The table lists 16 crystals of space group Amm2 with their mean nearest-neighbour distances, calculated with MACE-MPA-0+D3(BJ) in MACE. Unlike the other columns, the mean atomic mass is fixed by the formula.

| crystal | mean nearest-neighbour distance (Å) | mean atomic mass (u) |
|---|---|---|
| Bi4BrCl3O4 | 2.5779 | 91 |
| In4AsP3 | 2.5710 | 78 |
| Ga4AsP3 | 2.3688 | 56 |
| Al4AsP3 | 2.3667 | 34 |
| KYZr2O6 | 2.1537 | 41 |
| NaLaZr2O6 | 2.1379 | 44 |
| K3TaNb2O9 | 2.1063 | 42 |
| KScZr2O6 | 2.1056 | 36 |
| KScSn2O6 | 2.1027 | 42 |
| KScHf2O6 | 2.0933 | 54 |
| CaSnO3 | 2.0822 | 41 |
| BaTiO3 | 2.0743 | 47 |
| ZrTiPb2O6 | 2.0538 | 65 |
| AlIn3O4 | 2.0158 | 54 |
| NaLiTa2O6 | 1.9961 | 49 |
| MgV2O6 | 1.7771 | 25 |

Bi4BrCl3O4 has the largest mean nearest-neighbour distance (2.5779 Å) and MgV2O6 the smallest mean nearest-neighbour distance (1.7771 Å). Sorting by the mean atomic mass gives no clear ordering of the mean nearest-neighbour distance. With only one element changing down its group, the mean nearest-neighbour distance increases throughout: Al4AsP3 2.3667 Å, Ga4AsP3 2.3688 Å, In4AsP3 2.5710 Å.